Calculated here with r2SCAN in the unnamed plane-wave code: change in volume per atom, gap between filled and empty levels, maximum atomic spin moment and distance to the site's neighbours of 11 point defects in crystals that contain oxygen, one row per crystal.

| crystal | crystal structure | defect | change in volume (%) | gap between filled and empty levels (eV) | max. spin moment of an atom (μB) | mean distance to neighbours (Å) |
|---|---|---|---|---|---|---|
| ScVO4 | I4_1/a | Pb-doped, cell of 24 atoms | 4.939 | 0.0 | 0.2 | 2.0569 |
| BeO | P4_2/mnm | Sb-doped, cell of 64 atoms | 4.614 | 1.4 | 0.2 | 2.1840 |
| SiO2 | rutile | Ir-doped, cell of 48 atoms | 2.440 | 0.5 | 0.5 | 1.9401 |
| MgO | rock salt | 3.7% Au | 2.127 | 0.9 | 0.5 | 2.2631 |
| LiNbO3 | R3c | Pb-doped, cell of 40 atoms | 1.664 | 0.0 | 0.2 | 2.1450 |
| YInO3 | R32 | N-doped, cell of 30 atoms | 0.872 | 1.2 | 0.7 | 2.2822 |
| SrSnO3 | Imma | N-doped, cell of 40 atoms | 0.751 | 1.2 | 0.7 | 2.0940 |
| KNbO3 | Amm2 | N-doped, cell of 40 atoms | 0.622 | 0.9 | 0.7 | 2.0439 |
| V2O5 | C2/c | 3.33% N | 0.579 | 0.9 | 0.7 | 1.8487 |
| Y2Sc4O9 | R3 | 5.56% N | 0.501 | 1.6 | 0.7 | 2.3579 |
| YTaO4 | C2/c | 12.5% Mo | -0.066 | 0.9 | 0.5 | 1.8742 |

Pb-doped ScVO4 has the largest change in volume per atom of the set, 4.939 %, while the smallest change in volume per atom is that of YTaO4 with 12.5% Mo, -0.066 %. As a rule, though with exceptions, the change in volume per atom is smaller in crystals whose maximum atomic spin moment is larger.

Compared with YTaO4 with 12.5% Mo, N-doped YInO3 has a larger maximum atomic spin moment, 0.7 μB against 0.5 μB, and nevertheless a larger change in volume per atom, 0.872 % against -0.066 %. A further pair goes against the trend as well. Compared with Pb-doped LiNbO3, Ir-doped SiO2 has the larger maximum atomic spin moment, 0.5 μB against 0.2 μB, but its change in volume per atom, at 2.440 %, is larger than the 1.664 % of Pb-doped LiNbO3. Those that contain yttrium, 3 in number, average a change in volume per atom of 0.436 %. For the other crystals the mean is 2.217 %.